This table covers 21 films that contain aluminium. The columns give ionisation energy and band gap, calculated with PBE0@PBE in GPAW 26.7.0. The crystal structures were relaxed beforehand with PBE, a different method.

| crystal | crystal structure | film | ionisation energy (eV) | band gap (eV) |
|---|---|---|---|---|
| AlIn2As3(100) | I-4m2 | 6.4 Å | 5.73 | 1.6 |
| Ga3AlAs4(11-20) | P3m1 | 6.1 Å | 6.10 | 2.2 |
| AlGaB2N4(11-20) | P3m1 | 4.3 Å | 6.25 | 3.5 |
| AlBN2(11-20) | P3m1 | 7.1 Å | 6.18 | 4.0 |
| Al3As2P(11-20) | P3m1 | 8.0 Å | 6.27 | 2.6 |
| AlP(11-20) | wurtzite | 15.5 Å | 6.51 | 3.3 |
| AlGaWO6(100) | P-42_1m | 4.6 Å | 9.38 | 5.1 |
| Al3Ga2As5(100) | Imm2 | 6.1 Å | 5.98 | 1.5 |
| AlGa5N6(10-10) | P31m | 14.4 Å | 7.16 | 3.9 |
| AlIn2AsP2(11-20) | P3m1 | 4.2 Å | 6.27 | 3.2 |
| AlN(11-20) | – | 8 Å, Al at the surface | 6.95 | 4.6 |
| AlGa2As3(010) | Imm2 | 18.3 Å | 5.81 | 2.3 |
| Al2SbP(11-20) | R3m | 4.1 Å | 6.30 | 3.2 |
| Al2InSb3(11-20) | P3m1 | 9.0 Å | 5.44 | 2.0 |
| Al2GaSb3(11-20) | P3m1 | 8.8 Å | 5.43 | 1.9 |
| AlAgSeS(010) | Cc | 4.2 Å | 7.38 | 4.5 |
| Al6Ga4Sb5As5(100) | – | 8 Å, Sb at the surface | 5.29 | 1.8 |
| AlB2P3(110) | Cmc2_1 | 15.5 Å | 5.74 | 2.3 |
| AlAs(110) | – | 10 Å, As at the surface | 6.10 | 2.1 |
| AlH3(11-20) | R-3c | 4.5 Å | 7.46 | 4.8 |
| AlGa2P2N(010) | Cm | 3.7 Å | 6.75 | 3.8 |

AlGaWO6(100) has the largest band gap in the table, 5.1 eV. The smallest band gap belongs to Al3Ga2As5(100), with 1.5 eV. Sorted by ionisation energy, the crystals show a mostly rising band gap. A crystal with a higher ionisation energy usually has a larger band gap.

AlP(11-20) does not follow this. Its ionisation energy is higher than that of AlBN2(11-20), 6.51 eV against 6.18 eV. Yet its band gap is smaller: 3.3 eV against 4.0 eV. Compare AlBN2(11-20) and AlAs(110). The ionisation energy is 6.18 eV and 6.10 eV, nearly equal. The band gap is 4.0 eV and 2.1 eV, clearly different. For the 8 crystals that contain arsenic, the band gap averages 2.2 eV. For the remaining crystals it averages 3.6 eV.